Each row holds one of 11 films with (0001) faces, with its work function and mean nearest-neighbour distance as calculated by PBE in Quantum ESPRESSO.

```json
[
  {"crystal": "La(0001)", "crystal structure": "P6_3/mmc", "film": "21.2 Å", "work function (eV)": 3.16, "mean nearest-neighbour distance (Å)": 3.6544},
  {"crystal": "FeCo2(0001)", "crystal structure": "–", "film": "12 Å, Co at the surface", "work function (eV)": 4.93, "mean nearest-neighbour distance (Å)": 2.4952},
  {"crystal": "ZnHg2(0001)", "crystal structure": "–", "film": "7 Å, Hg at the surface", "work function (eV)": 3.77, "mean nearest-neighbour distance (Å)": 2.6325},
  {"crystal": "TiW4(0001)", "crystal structure": "R-3m", "film": "9.2 Å", "work function (eV)": 4.16, "mean nearest-neighbour distance (Å)": 2.6080},
  {"crystal": "TiNi3(0001)", "crystal structure": "P6_3/mmc", "film": "6.2 Å", "work function (eV)": 4.93, "mean nearest-neighbour distance (Å)": 2.5023},
  {"crystal": "HfSn2(0001)", "crystal structure": "P6_222", "film": "10.3 Å", "work function (eV)": 3.99, "mean nearest-neighbour distance (Å)": 2.9545},
  {"crystal": "Sc2Hf3Cd3(0001)", "crystal structure": "–", "film": "10 Å, Cd at the surface", "work function (eV)": 3.94, "mean nearest-neighbour distance (Å)": 3.0045},
  {"crystal": "CuPd(0001)", "crystal structure": "–", "film": "8 Å, Pd at the surface", "work function (eV)": 5.25, "mean nearest-neighbour distance (Å)": 2.5234},
  {"crystal": "Co(0001)", "crystal structure": "hcp", "film": "12.1 Å", "work function (eV)": 4.96, "mean nearest-neighbour distance (Å)": 2.4356},
  {"crystal": "NbGe2(0001)", "crystal structure": "P6_222", "film": "4.5 Å", "work function (eV)": 4.27, "mean nearest-neighbour distance (Å)": 2.6401},
  {"crystal": "Cu(0001)", "crystal structure": "hcp", "film": "10.5 Å", "work function (eV)": 4.82, "mean nearest-neighbour distance (Å)": 2.5609}
]
```

At 5.25 eV, the work function of CuPd(0001) is the largest in the table. La(0001) sits at the other end with 3.16 eV. A larger mean nearest-neighbour distance generally goes with a smaller work function in this table. HfSn2(0001) breaks the pattern relative to ZnHg2(0001). Its mean nearest-neighbour distance is larger (2.9545 Å against 2.6325 Å), while its work function is larger (3.99 eV against 3.77 eV).